## Calculated minimum direct gap, ionisation energy and electron affinity of films with (001) faces

Each row of the table is one of 9 films with (001) faces. The minimum direct gap, ionisation energy and electron affinity are given for each. The calculations used r2SCAN and were run in VASP 6.6.1. A note on structures. These were relaxed with PBEsol before the calculations here.

```
crystal,crystal structure,film,minimum direct gap (eV),ionisation energy (eV),electron affinity (eV)
Sc2GaN3(001),I4/mmm,6.6 Å,1.377,3.52,2.1
PbS(001),rock salt,8.9 Å,1.176,4.50,3.3
SiGe(001),C2/m,"20.1 Å, H-capped",1.211,4.75,3.8
CaTe(001),rock salt,15.7 Å,2.000,4.82,2.8
Si(001),diamond,"21.8 Å, H-capped",1.005,4.95,3.9
AlN(001),rock salt,8.1 Å,3.807,4.98,1.2
CsI(001),rock salt,7.6 Å,4.697,5.70,1.0
HfO2(001),I4_1/amd,7.8 Å,4.413,6.17,1.9
MgGeO3(001),C2/c,10.2 Å,3.312,6.66,3.4
```

Start with the extremes. Si(001) has the largest electron affinity in the table, at 3.9 eV. CsI(001) has the smallest, at 1.0 eV. A rough rule holds in this set. A larger minimum direct gap tends to come with a smaller electron affinity. Treat it as a tendency only. The trend does not hold for every pair. Compare MgGeO3(001) with Sc2GaN3(001). The minimum direct gap of MgGeO3(001) is 3.312 eV, that of Sc2GaN3(001) is 1.377 eV. But the electron affinity of MgGeO3(001) is larger, at 3.4 eV against 2.1 eV.